# Lattice parameter a and density for crystals with the Heusler structure

For each of 15 crystals with the Heusler structure, the table gives lattice parameter a and density. These are MACE-MPA-0 results obtained with MACE 0.3.16.

```
crystal   a (Å)  density (g/cm³)
AgAuPb2  7.3283           12.139
GaFeCo2  5.7363            8.566
HfRu2Sn  6.4070           12.611
Be2CoNi  5.2036            6.395
ZnCuPt2  6.0910           15.258
TiAlCo2  5.8299            6.460
AgPd2Sn  6.5126           10.566
InAg2Au  6.7220           11.536
CoCu2Sn  6.0668            9.065
Zn2NiAu  6.1053           11.278
MnNi2Si  5.7057            7.166
MnW2Si   6.0310           13.646
ZrCu2Au  6.3238           10.907
MnBe2Co  5.3162            5.831
AlIr2W   6.1899           16.671
```

Crystals with a higher density mostly have a larger lattice parameter a as well. Compare MnW2Si and AgPd2Sn: density 13.646 g/cm³ against 10.566 g/cm³, lattice parameter a 6.0310 Å against 6.5126 Å. Here the higher density comes with a lattice parameter a that is smaller. The highest density belongs to AlIr2W, at 16.671 g/cm³. The lowest belongs to MnBe2Co, at 5.831 g/cm³. Mean density: 7.263 g/cm³ for the 5 crystals that contain cobalt, 12.178 g/cm³ for the rest.